Below are the minimum direct gap and ionisation energy of 12 films that contain aluminium, obtained from r2SCAN+D3(BJ) calculations in VASP 6.6.1. All structures were first relaxed with PBE and then used for these calculations.

| crystal | crystal structure | film | minimum direct gap (eV) | ionisation energy (eV) |
|---|---|---|---|---|
| AlGa4Sb5(11-20) | R3m | 6.6 Å | 0.6 | 4.9 |
| Al2TeC(11-20) | R3m | 11.0 Å | 0.9 | 4.7 |
| AlBSbAs(11-20) | R3m | 3.9 Å | 1.6 | 5.5 |
| Al3As2P(11-20) | P3m1 | 8.0 Å | 1.7 | 5.8 |
| AlIn2AsP2(11-20) | P3m1 | 8.3 Å | 1.7 | 5.6 |
| AlInSbP(11-20) | P3m1 | 4.3 Å | 1.9 | 5.5 |
| Al2Ga3P5(11-20) | R3m | 7.8 Å | 1.9 | 5.8 |
| Al3AsP2(100) | I-4m2 | 7.9 Å | 2.0 | 5.8 |
| AlAs(10-10) | wurtzite | 10.5 Å | 2.0 | 5.6 |
| Al2AsP(11-20) | P3m1 | 7.9 Å | 2.1 | 5.9 |
| Al2GaAs2N(100) | Imm2 | 3.8 Å | 2.8 | 5.9 |
| Al2O3(0001) | R-3c | 17.5 Å | 5.6 | 6.9 |

The minimum direct gap ranges from 0.6 eV for AlGa4Sb5(11-20) to 5.6 eV for Al2O3(0001). Ordered by minimum direct gap, the crystals fall roughly into the same order of ionisation energy. The trend does not hold for AlAs(10-10) relative to Al3As2P(11-20). The minimum direct gap is larger for AlAs(10-10) (2.0 eV) than for Al3As2P(11-20) (1.7 eV), while the ionisation energy is lower for AlAs(10-10) (5.6 eV) than for Al3As2P(11-20) (5.8 eV).